This table holds calculated values for 15 crystals of space group P4/mmm. It gives their minimum direct gaps. PBE in GPAW was used. All structures had been relaxed with PBEsol first. That is a different method from the one used here. The mean atomic mass comes from the formula, not from the calculations.

\begin{tabular}{lrr}
\hline
crystal & minimum direct gap (eV) & mean atomic mass (u) \\
\hline
Ag2PdBr4 & 0.59 & 92 \\
HfSnPb2O6 & 2.50 & 81 \\
ZrHfPb2O6 & 2.42 & 78 \\
BaSn2PbO6 & 1.94 & 68 \\
Ba2TiPbO6 & 1.36 & 63 \\
Cs2LiInCl6 & 1.31 & 60 \\
LuTaGe2O6 & 0.16 & 60 \\
SrCaHf2O6 & 4.03 & 58 \\
TaInGe2O6 & 1.64 & 54 \\
Ba3ZrTi2O9 & 1.99 & 50 \\
Ba2LiScO4 & 1.97 & 49 \\
Ca2HfSnO6 & 3.33 & 47 \\
Sr3ZrTi2O9 & 2.10 & 40 \\
SrZrAl2O6 & 2.35 & 33 \\
Ca3ZrTi2O9 & 1.85 & 30 \\
\hline
\end{tabular}

In this table, the minimum direct gap does not follow the mean atomic mass in any clear way. Consider Ca3ZrTi2O9 1.85 eV, Sr3ZrTi2O9 2.10 eV, Ba3ZrTi2O9 1.99 eV. One element goes down a group from each crystal to the next. The minimum direct gap does not change in one direction. The minimum direct gap is largest for SrCaHf2O6 (4.03 eV) and smallest for LuTaGe2O6 (0.16 eV). Split the table into the 4 crystals that contain hafnium and the rest. The mean minimum direct gap is 3.07 eV for the first group and 1.57 eV for the second.